# Computed density, phonon-limited resistivity at 300 K, mean nearest-neighbour distance and electron mean free path at 300 K of crystals that contain gallium

For 10 crystals that contain gallium, I calculated the density, phonon-limited resistivity at 300 K, mean nearest-neighbour distance and electron mean free path at 300 K with r2SCAN, using the unnamed code. The values are collected below.

| crystal | structure | density (g/cm³) | resistivity from phonons at 300 K (μΩ cm) | mean nearest-neighbour distance (Å) | electron mean free path at 300 K (nm) |
|---|---|---|---|---|---|
| Nb2GaC | R-3m | 7.606 | 33.34 | 2.3472 | 4 |
| V2GaC | R-3m | 6.403 | 24.60 | 2.1853 | 5 |
| V2GaC | P6_3/mmc | 6.471 | 21.96 | 2.1804 | 6 |
| LaGa3Pt | I4mm | 8.996 | 26.85 | 2.6363 | 6 |
| Nb2GaC | R3m | 7.709 | 20.48 | 2.3429 | 7 |
| Hf2GaC | P6_3/mmc | 11.240 | 18.97 | 2.4320 | 10 |
| Ti3GaC2 | P6_3/mmc | 5.263 | 18.59 | 2.2206 | 10 |
| SrGa4 | I4/mmm | 5.813 | 19.13 | 2.7319 | 12 |
| AlGaNi2 | P4/mmm | 7.518 | 7.55 | 2.4848 | 14 |
| GaNi5As | P4/mmm | 8.732 | 13.28 | 2.3714 | 27 |

There is a general tendency for the electron mean free path at 300 K to be shorter in crystals whose phonon-limited resistivity at 300 K is higher, with some departures. Compare SrGa4 with Ti3GaC2. The phonon-limited resistivity at 300 K is 19.13 μΩ cm for SrGa4 and 18.59 μΩ cm for Ti3GaC2, so it is higher for SrGa4, yet the electron mean free path at 300 K of SrGa4, 12 nm, is longer than the 10 nm of Ti3GaC2.

Nb2GaC (R-3m) shows the shortest electron mean free path at 300 K (4 nm), and GaNi5As the longest (27 nm). Of the crystals listed, 6 contain carbon. Their mean electron mean free path at 300 K is 7 nm, while the others have a mean of 15 nm.